Crystals that contain molybdenum: calculated densities of states near the Fermi level

In the table below are the densities of states near the Fermi level of 9 crystals that contain molybdenum. These values were not taken from elsewhere but calculated by us with PBEsol in CP2K 2026.2. The geometries entering these calculations come from an earlier relaxation with PBE. The column for mean atomic mass is derived from the formulas alone and required no calculation. Whether each of these crystals can be prepared is not something the calculations can answer, and a number of them exist only on paper.

```json
[
  {"crystal": "WMoN2", "structure": "P4/mmm", "DOS within 0.2 eV of the Fermi level (states/eV per atom)": 0.747, "mean atomic mass (u)": 76.95},
  {"crystal": "RbRuMoAs2", "structure": "I-4m2", "DOS within 0.2 eV of the Fermi level (states/eV per atom)": 0.602, "mean atomic mass (u)": 86.47},
  {"crystal": "Ba2CoMoO6", "structure": "Fm-3m", "DOS within 0.2 eV of the Fermi level (states/eV per atom)": 0.456, "mean atomic mass (u)": 52.55},
  {"crystal": "Ta3VMoC5", "structure": "R3m", "DOS within 0.2 eV of the Fermi level (states/eV per atom)": 0.440, "mean atomic mass (u)": 74.98},
  {"crystal": "Ta2Nb2MoC5", "structure": "R-3m", "DOS within 0.2 eV of the Fermi level (states/eV per atom)": 0.392, "mean atomic mass (u)": 70.37},
  {"crystal": "TaMoN2", "structure": "P6_3/mmc", "DOS within 0.2 eV of the Fermi level (states/eV per atom)": 0.330, "mean atomic mass (u)": 76.23},
  {"crystal": "TaMoN", "structure": "P4/nmm", "DOS within 0.2 eV of the Fermi level (states/eV per atom)": 0.253, "mean atomic mass (u)": 96.97},
  {"crystal": "HfMoP2", "structure": "Imm2", "DOS within 0.2 eV of the Fermi level (states/eV per atom)": 0.198, "mean atomic mass (u)": 84.10},
  {"crystal": "WMoSi4", "structure": "C2/m", "DOS within 0.2 eV of the Fermi level (states/eV per atom)": 0.089, "mean atomic mass (u)": 65.36}
]
```

Of all the entries, WMoN2 shows the highest density of states near the Fermi level, namely 0.747 states/eV per atom, and WMoSi4 the lowest, namely 0.089 states/eV per atom. The mean atomic mass and the density of states near the Fermi level do not appear to be connected in any clear way for these crystals. The density of states near the Fermi level of WMoN2 and of TaMoN2 differs clearly (0.747 states/eV per atom and 0.330 states/eV per atom) even though their mean atomic mass is nearly identical (76.95 u and 76.23 u).